### Densities of states near the Fermi level across a set of crystals that contain zirconium

For 16 crystals that contain zirconium, the table gives the densities of states near the Fermi level obtained from LDA calculations in GPAW. Relaxation of the crystal structures had been done beforehand with rev-vdW-DF2. Mean atomic masses in the table follow directly from the formulas and are not results of the calculations.

\begin{tabular}{lrr}
\hline
crystal & mean atomic mass (u) & DOS within 0.2 eV of the Fermi level (states/eV per atom) \\
\hline
ZrTaTeSe3 (P3m1) & 106.1 & 0.589 \\
ZrPdTe4 (P-3m1) & 118.0 & 0.347 \\
ZrWSnS6 (P3m1) & 65.1 & 0.207 \\
ZrMoS4 (P2/m) & 52.6 & 0.613 \\
ZrWS4 (P2/m) & 67.2 & 0.534 \\
Zr2Si3Sn2C3 (P3m1) & 54.0 & 0.547 \\
ZrWSe4 (P3m1) & 98.5 & 0.350 \\
ZrWSnSe6 (P3m1) & 96.4 & 0.243 \\
ZrWSn2S4 (P-6m2) & 80.1 & 0.300 \\
ZrMoCl4 (P2/m) & 54.8 & 0.331 \\
ZrPdSe4 (P2/m) & 85.6 & 0.317 \\
ZrSi4Ge2C3 (P3m1) & 38.5 & 0.293 \\
Sr2Zr2Te3Se3 (Amm2) & 97.7 & 0.211 \\
ZrPt2Se6 (P-3m1) & 106.1 & 0.164 \\
Zr2Pb2Te3Se3 (Amm2) & 121.7 & 0.232 \\
Zr2Si3GeC4 (P3m1) & 38.7 & 0.175 \\
\hline
\end{tabular}

The density of states near the Fermi level ranges from 0.164 states/eV per atom for ZrPt2Se6 to 0.613 states/eV per atom for ZrMoS4. The density of states near the Fermi level gives no clear indication of the mean atomic mass here.